**Results for crystals that contain vanadium: formation energy and maximum atomic spin moment**

For 11 crystals that contain vanadium, the formation energy and maximum atomic spin moment were calculated with PBE using VASP 6.6.1, and the results are collected in the table below. The mean atomic mass column is taken from the formula rather than from the calculations.

| crystal | structure | formation energy (eV/atom) | max. spin moment of an atom (μB) | mean atomic mass (u) |
|---|---|---|---|---|
| LaGdV2O8 | I-4m2 | -3.05 | 6.78 | 43.84 |
| VS2 | I-42d | -0.62 | 1.12 | 38.35 |
| TiV3O8 | Cm | -2.54 | 1.09 | 27.39 |
| Lu3V2Si3 | Cmcm | -0.59 | 0.22 | 88.88 |
| V9Ga4Fe3 | Pm | -0.22 | 0.02 | 56.56 |
| Hf3TiV8 | R3m | 0.05 | 0.01 | 82.57 |
| V2MnGa2Ni3 | Pn-3m | -0.26 | 0.00 | 59.04 |
| LaVSi3 | P6_3/mmc | -0.59 | 0.00 | 54.82 |
| V10BC9 | P3m1 | 0.05 | 0.00 | 31.42 |
| Zr9V4Rh | P6_3/mmc | -0.08 | 0.00 | 80.55 |
| MgV3Sn | R-3m | 0.14 | 0.00 | 59.17 |

As a rule, though not in every case, the formation energy is lower where the maximum atomic spin moment is larger. Hf3TiV8 and V2MnGa2Ni3 go against this tendency. Hf3TiV8 has the larger maximum atomic spin moment (0.01 μB against 0.00 μB), yet its formation energy is higher (0.05 eV/atom against -0.26 eV/atom).